## Surface energy and work function for a set of films with (10-10) faces that contain nitrogen

We report calculated surface energy and work function for 11 films with (10-10) faces that contain nitrogen. Calculations used PBE in Quantum ESPRESSO.

```
crystal	crystal structure	film	surface energy (J/m²)	work function (eV)
GaInN2(10-10)	R-3m	5.5 Å	1.0	4.79
Ti2CN(10-10)	R-3m	3.5 Å	2.7	3.23
TiTaN2(10-10)	P-3m1	7.6 Å	1.9	4.06
Ti3CN2(10-10)	P-3m1	7.9 Å	3.0	3.89
VN(10-10)	NiAs type	4.8 Å	2.1	4.39
NbN(10-10)	NiAs type	7.8 Å	2.2	3.65
ZnGeN2(10-10)	R-3m	5.2 Å	1.0	5.28
YAl2N3(10-10)	P-3m1	8.1 Å	2.5	3.92
TiMoN2(10-10)	P-3m1	5.0 Å	1.8	4.30
Al2InN3(10-10)	P-3m1	10.5 Å	2.7	4.49
Zr3HfNb2C3N3(10-10)	P31m	9.5 Å	2.8	3.53
```

Crystals with a higher surface energy tend to have a smaller work function. Compared with TiTaN2(10-10), Al2InN3(10-10) has a higher surface energy (2.7 J/m² against 1.9 J/m²), while its work function is larger (4.49 eV against 4.06 eV). Averaged over the 3 crystals that contain carbon, the surface energy is 2.8 J/m². The other crystals average 1.9 J/m².